**Grüneisen parameter, heat capacity at 300 K and elastic constant C11 of crystals of space group P-43m: calculated values**

The table lists the calculated Grüneisen parameter, heat capacity at 300 K and elastic constant C11 of 11 crystals of space group P-43m, obtained at the PBEsol level with VASP.

| crystal | Grüneisen parameter at 300 K | isobaric heat capacity at 300 K (J/(K·mol of atoms)) | C11 (GPa) |
|---|---|---|---|
| AlB3N4 | 0.938 | 11 | 559.84 |
| TaCu3Te4 | 0.852 | 24 | 68.84 |
| In4AsN3 | 0.818 | 21 | 134.84 |
| Zn3CdSe4 | 0.747 | 24 | 80.39 |
| SiGe7 | 0.735 | 23 | 121.15 |
| MgZn3Te4 | 0.710 | 24 | 62.45 |
| ZnCd3S4 | 0.562 | 23 | 82.10 |
| AlIn3Sb4 | 0.556 | 24 | 65.24 |
| Al3InAs4 | 0.556 | 23 | 99.84 |
| Si7Ge | 0.460 | 20 | 151.37 |
| Cd3HgSe4 | 0.393 | 24 | 63.73 |

The highest elastic constant C11 belonged to AlB3N4 (559.84 GPa), the lowest to MgZn3Te4 (62.45 GPa). Crystals with a higher heat capacity at 300 K mostly had a lower elastic constant C11. Among the 3 crystals that contain aluminium, the elastic constant C11 averaged 241.64 GPa, against 95.61 GPa among the rest.